Calculated maximum shift of a host atom and defect formation energy of nitrogen interstitials

Listed here are 9 nitrogen interstitials with their maximum shift of a host atom and defect formation energy. The values were calculated with PET-OMat-S, using UPET.

| crystal | crystal structure | defect | max. shift of a host atom (Å) | defect formation energy (eV) |
|---|---|---|---|---|
| TiAl6W | C2/m | N interstitial, cell of 25 atoms | 0.140 | -0.11 |
| MnPt5P | P4/mmm | N interstitial, cell of 29 atoms | 0.155 | 2.46 |
| Si2GeN4 | P2_1/m | N interstitial, cell of 29 atoms | 0.156 | 4.96 |
| WMoSi4 | Cmme | N interstitial, cell of 37 atoms | 0.198 | 2.94 |
| CaAl2 | cubic Laves | N interstitial, cell of 25 atoms | 0.215 | -0.80 |
| ZrHfCu2Si4 | P4mm | N interstitial, cell of 33 atoms | 0.225 | 0.17 |
| AlGaInN3 | P3m1 | N interstitial, cell of 37 atoms | 0.596 | 3.06 |
| GaAl3N4 | Pm | N interstitial, cell of 33 atoms | 0.650 | 4.24 |
| Mg4InSb | R-3m | N interstitial, cell of 25 atoms | 2.085 | -0.14 |

At one end of the range stands the N interstitial in Si2GeN4, with a defect formation energy of 4.96 eV. At the other stands the N interstitial in CaAl2, with -0.80 eV. The values give no sign of a systematic link between the defect formation energy and the maximum shift of a host atom.